The calculations used PBE+D3(BJ) as implemented in GPAW 26.7.0. They were carried out for 8 sheets that contain antimony. The table gives the resulting effective electron mass, mean nearest-neighbour distance and energy above the bulk.

| crystal | form | electron mass (mₑ) | mean nearest-neighbour distance (Å) | energy above the bulk (J/m²) |
|---|---|---|---|---|
| BiSb3Te4Se2 | single layer | 0.10 | 2.975 | 0.4 |
| BiSbI6 | 2 layers | 0.35 | 3.044 | 0.2 |
| SbI3 | 2 layers | 0.35 | 3.026 | 0.2 |
| InSbSe3 | single layer | 0.14 | 2.766 | 0.4 |
| ScSb3Te4Se2 | single layer | 0.15 | 2.831 | 0.4 |
| Bi2Sb2Te2Se3S | single layer | 0.11 | 2.841 | 0.4 |
| Bi3SbTe6 | single layer | 0.10 | 3.051 | 0.5 |
| BiSbTeSe2 | 3 layers | 0.09 | 2.901 | 0.4 |

The energy above the bulk and the mean nearest-neighbour distance show no clear relation in this table. The largest mean nearest-neighbour distance in the table belongs to Bi3SbTe6, with 3.051 Å. The smallest belongs to InSbSe3, with 2.766 Å.